**Crystals of three elements: shear modulus, elastic constant C13, elastic constant C12 and maximum zone-centre phonon frequency without LO shift**

Here the shear modulus, elastic constant C13, elastic constant C12 and maximum zone-centre phonon frequency without LO shift of 13 crystals of three elements are shown. Each value was calculated in UPET, with PET-OMAD-S as the method.

| crystal | structure | shear modulus (GPa) | C13 (GPa) | C12 (GPa) | max. phonon at Γ, no LO shift (cm⁻¹) |
|---|---|---|---|---|---|
| ScBN2 | P4/mmm | 167 | 140.09 | 20 | 744.95 |
| AlCN2 | P6_3/mmc | 131 | 92.96 | 106 | 1878.14 |
| LiZnPt6 | P4/mmm | 86 | 163.80 | 160 | 371.92 |
| TaWGe | P3m1 | 59 | 133.23 | 102 | 224.04 |
| BiVO4 | I4_1/a | 48 | 93.48 | 116 | 795.72 |
| TiTaW2 | P4/mmm | 43 | 179.30 | 171 | 269.40 |
| SrAuSb | P6_3/mmc | 31 | 24.11 | 55 | 156.35 |
| RbScSe2 | R-3m | 25 | 25.22 | 23 | 269.80 |
| ScAl2Sb3 | P-6m2 | 23 | 51.83 | 51 | 263.12 |
| Zn3HgSe4 | P3m1 | 23 | 36.26 | 44 | 231.30 |
| LiGaTe2 | R-3m | 20 | 20.81 | 31 | 275.99 |
| Ga2InBi3 | P3m1 | 15 | 23.70 | 28 | 169.73 |
| MgCdTe2 | R3m | 11 | 27.06 | 31 | 245.47 |

It can be seen that elastic constant C13 and shear modulus mostly rise together: the crystals with a higher elastic constant C13 usually have a higher shear modulus. An exception to this tendency is formed by TiTaW2 and AlCN2. The elastic constant C13 of TiTaW2 is higher (179.30 GPa against 92.96 GPa), yet its shear modulus (43 GPa) is lower than that of AlCN2 (131 GPa). The highest shear modulus in the table is found for ScBN2 (167 GPa), and the lowest shear modulus for MgCdTe2 (11 GPa).